**Calculated maximum gap near the Fermi level, distance to the site's neighbours and change in volume per atom of point defects in crystals that contain gallium**

For 7 point defects in crystals that contain gallium, maximum gap near the Fermi level, distance to the site's neighbours and change in volume per atom were calculated with PBEsol, using the unnamed code.

| crystal | crystal structure | defect | max. gap near the Fermi level (eV) | mean distance to neighbours (Å) | change in volume (%) |
|---|---|---|---|---|---|
| GaCuTe2 | I-42d | Al-doped, cell of 40 atoms | 0.4 | 2.64 | 0.06 |
| AlGa2P3 | P3m1 | Pb-doped, cell of 36 atoms | 0.9 | 2.65 | 2.41 |
| Al3GaSb2AsP | Pm | Ge-doped, cell of 32 atoms | 0.5 | 2.46 | -1.44 |
| Ti2GaPt2Sb | I-42d | Sc-doped, cell of 24 atoms | 0.7 | 2.90 | 1.18 |
| AlGa4InAs2P4 | Cm | Se-doped, cell of 36 atoms | 1.1 | 2.56 | 1.17 |
| Ga4As3P | Amm2 | Se-doped, −1.5% biaxial strain in the (001) plane, cell of 32 atoms | 0.7 | 2.52 | 0.76 |
| Ga2O3 | C2/m | Se-doped, cell of 40 atoms | 2.1 | 2.08 | 3.02 |

A larger maximum gap near the Fermi level is mostly found in crystals whose change in volume per atom is larger. Al-doped GaCuTe2 does not fit this trend. Its change in volume per atom is larger than that of Ge-doped Al3GaSb2AsP (0.06 % against -1.44 %), yet its maximum gap near the Fermi level is smaller (0.4 eV against 0.5 eV).